Crystals of two elements: Fermi velocity, density of states near the Fermi level and mean nearest-neighbour distance

We report here the Fermi velocity, density of states near the Fermi level and mean nearest-neighbour distance of 10 crystals of two elements, as calculated at the rVV10 level in the unnamed code.

```
crystal	structure	mean Fermi velocity (×10⁵ m/s)	DOS within 0.2 eV of the Fermi level (states/eV per atom)	mean nearest-neighbour distance (Å)
CuSn	NiAs type	10.9	0.341	2.658
AlCu	WC type	8.6	0.249	2.599
CuTe	Pmmn	6.0	0.450	2.633
CrTe2	P-3m1	5.0	0.529	2.723
Al2Ru	CdI2 type	4.9	0.628	2.578
ThCu2	P6/mmm	3.9	0.763	2.734
VSe2	CdI2 type	2.8	0.537	2.519
CrS2	P-3m1	2.7	0.670	2.370
YCl	P-3m1	2.0	1.363	2.787
FeI2	CdI2 type	1.0	1.113	2.846
```

At 10.9 ×10⁵ m/s, the Fermi velocity of CuSn is the highest in the set. The lowest value, 1.0 ×10⁵ m/s, belongs to FeI2. Broadly speaking, the density of states near the Fermi level and the Fermi velocity move in opposite directions: where the former is higher, the latter is usually lower.

CuSn and AlCu depart from this pattern: with 0.341 states/eV per atom against 0.249 states/eV per atom, CuSn has the higher density of states near the Fermi level, yet its Fermi velocity of 10.9 ×10⁵ m/s is higher than the 8.6 ×10⁵ m/s found for AlCu. The mean Fermi velocity is 7.3 ×10⁵ m/s for the 4 crystals that contain copper and 3.1 ×10⁵ m/s for those that do not.